This table brings together 15 crystals that contain gallium and reports their density, minimum direct gap, mean nearest-neighbour distance and shear modulus, which we compute with r2SCAN+D3(BJ) in GPAW.

```
crystal,structure,density (g/cm³),minimum direct gap (eV),mean nearest-neighbour distance (Å),shear modulus (GPa)
GaIn3Te4,P3m1,5.596,0.60,2.743,14
Ga4Te3Se,Pm,5.323,0.89,2.515,17
GaAs,wurtzite,5.320,1.08,2.445,47
AlGa2Sb3,I-4m2,5.163,0.89,2.643,35
GaSe,R3m,5.046,1.45,2.444,20
AlGa2As3,I-4m2,4.788,1.47,2.447,47
Ga4Se3S,Cm,4.777,1.60,2.410,20
AlGaSbAs,Pmm2,4.773,0.76,2.517,39
GaInS2,P-6m2,4.328,1.53,2.431,20
AlGaSbP,Pmm2,4.281,0.78,2.458,42
GaS,R-3m,3.896,2.07,2.338,23
AlGaInP3,P3m1,3.845,1.59,2.387,46
GaBP2,P-4m2,3.780,0.96,2.111,89
AlGa2P3,I-4m2,3.532,2.11,2.361,55
GaAlP2,P-4m2,3.240,2.01,2.361,54
```

GaIn3Te4 has the lowest shear modulus of the set and GaBP2 the highest, with 14 GPa and 89 GPa. On the whole, the density falls as the shear modulus rises: where the shear modulus is higher, the density is mostly lower. Compare GaAs with GaInS2: the shear modulus of GaAs, 47 GPa, exceeds that of GaInS2, 20 GPa, yet the density of GaAs, 5.320 g/cm³, is higher than the 4.328 g/cm³ of GaInS2. Down one group of the periodic table, with only one element changing, the shear modulus falls at each step: AlGa2P3 55 GPa, AlGa2As3 47 GPa, AlGa2Sb3 35 GPa. A mean shear modulus of 57 GPa characterizes the 5 crystals that contain phosphorus, while the remaining crystals average 28 GPa.